### Computed substitution energy and change in volume per atom of selected copper-doped crystals

The table below lists the substitution energy and change in volume per atom of 13 copper-doped crystals, calculated with PBE in VASP.

```
crystal	crystal structure	defect	substitution energy (eV)	change in volume (%)
MgF2	Imma	Cu-doped, cell of 24 atoms	6.31	-1.23
Mg2TiGeO6	R3	Cu-doped, cell of 40 atoms	5.21	0.07
MgHf2IN3	P4/mmm	Cu-doped, cell of 28 atoms	2.72	0.61
ZnF2	rutile	Cu-doped, cell of 24 atoms	2.54	-0.33
TiZn2O4	P4_122	Cu-doped, cell of 28 atoms	2.50	-0.20
Mg4ZrN4	P-43m	Cu-doped, cell of 36 atoms	1.81	-0.47
Ni3SnPbS2	R-3m	Cu-doped, cell of 28 atoms	1.07	-3.47
GaCo	CsCl type	Cu-doped, cell of 32 atoms	0.53	-0.45
PdSe	NiAs type	Cu-doped, cell of 36 atoms	0.37	-0.35
NiS	rock salt	Cu-doped, cell of 28 atoms	0.10	0.63
PdPt	R-3m	Cu-doped, cell of 32 atoms	-0.09	-0.60
Pd2Ir	CdI2 type	Cu-doped, cell of 27 atoms	-0.15	-0.37
TaAl3	Cu3Au type	Cu-doped, cell of 32 atoms	-0.45	-0.80
```

No clear connection between the substitution energy and the change in volume per atom can be seen among these crystals. At 6.31 eV, the substitution energy of Cu-doped MgF2 is the highest listed here. The lowest value, -0.45 eV, is that of Cu-doped TaAl3. These are neutral defects, and the energies assume that atoms are exchanged with the pure elements.